## Results for crystals of four elements: longitudinal speed of sound, shear modulus and transverse speed of sound

For this sheet I ran PET-OMAD-S calculations in UPET 0.3.1 on 15 crystals of four elements. The table gives the resulting longitudinal speed of sound, shear modulus and transverse speed of sound.

| crystal | structure | longitudinal speed of sound (km/s) | shear modulus (GPa) | transverse speed of sound (km/s) |
|---|---|---|---|---|
| Si5GeSnC5 | R3 | 8.6 | 114 | 5.2 |
| K2TaVO6 | Fm-3m | 7.7 | 120 | 4.6 |
| Al3Ga3As2N4 | Cm | 6.9 | 77 | 4.0 |
| Al2GaAs2N | Imm2 | 5.9 | 49 | 3.3 |
| SrZrAl2Ge2 | Imm2 | 4.8 | 30 | 2.4 |
| TiPtSiGe | P2_1 | 4.8 | 47 | 2.3 |
| MgIn4CdS8 | F-43m | 4.7 | 22 | 2.2 |
| GaBSbAs | Immm | 4.3 | 26 | 2.0 |
| Na2In2Se3S | Cm | 3.9 | 25 | 2.2 |
| Mg4Ag4Sb3As | P-43m | 3.6 | 11 | 1.4 |
| LiGa2AgTe4 | I-4 | 3.2 | 15 | 1.7 |
| CuAgPdBi | P3m1 | 3.2 | 14 | 1.1 |
| ZnCd4HgTe6 | Pm | 3.1 | 14 | 1.5 |
| CdHgTeSe | P3m1 | 3.0 | 13 | 1.4 |
| Hg2BiSbAs2 | Pc | 1.9 | 9 | 1.0 |

- Crystals with a higher transverse speed of sound mostly have a higher shear modulus as well.
- I note an exception in MgIn4CdS8 and GaBSbAs: MgIn4CdS8 has the higher transverse speed of sound (2.2 km/s, against 2.0 km/s for GaBSbAs), while its shear modulus of 22 GPa is lower than the 26 GPa of GaBSbAs.
- Among these crystals, the transverse speed of sound of Si5GeSnC5 is highest, at 5.2 km/s, while that of Hg2BiSbAs2 is lowest, at 1.0 km/s.